**Comparing maximum shift of a host atom and maximum atomic spin moment in point defects in crystals that contain nitrogen**

The table below lists the maximum shift of a host atom and maximum atomic spin moment of 6 point defects in crystals that contain nitrogen. All values were calculated with PBEsol in Quantum ESPRESSO.

```
crystal,crystal structure,defect,max. shift of a host atom (Å),max. spin moment of an atom (μB)
GaN,wurtzite,"Ga interstitial, cell of 37 atoms",0.88,0.049
SiGeN2O,Cm,"N vacancy (next to 1 Ge and 2 Si), cell of 29 atoms",0.42,0.054
LiH2N,I-4,"Li vacancy (4-fold site), cell of 31 atoms",0.42,0.057
ZrSi5N8,I-4,"N vacancy (next to 3 Si), cell of 27 atoms",0.20,0.075
Mg2SiGeN4,P2_1,"Mg vacancy (site 1 of 2), cell of 31 atoms",0.26,0.296
Si2GeN4,Pm,"Ge vacancy (site 1 of 2), cell of 27 atoms",0.18,0.650
```

Among these crystals, the maximum shift of a host atom is largest for the Ga interstitial in GaN, where it reaches 0.88 Å. It is smallest for the Ge vacancy in Si2GeN4, at 0.18 Å. There is a tendency in the table: where the maximum shift of a host atom is larger, the maximum atomic spin moment is usually smaller. It is a tendency, not a strict law, so some crystals may not follow it. One exception is given by the Mg vacancy in Mg2SiGeN4 and the N vacancy in ZrSi5N8, with values of maximum shift of a host atom of 0.26 Å and 0.20 Å and values of maximum atomic spin moment of 0.296 μB and 0.075 μB. Here the crystal with the larger maximum shift of a host atom, the Mg vacancy in Mg2SiGeN4, has the larger maximum atomic spin moment.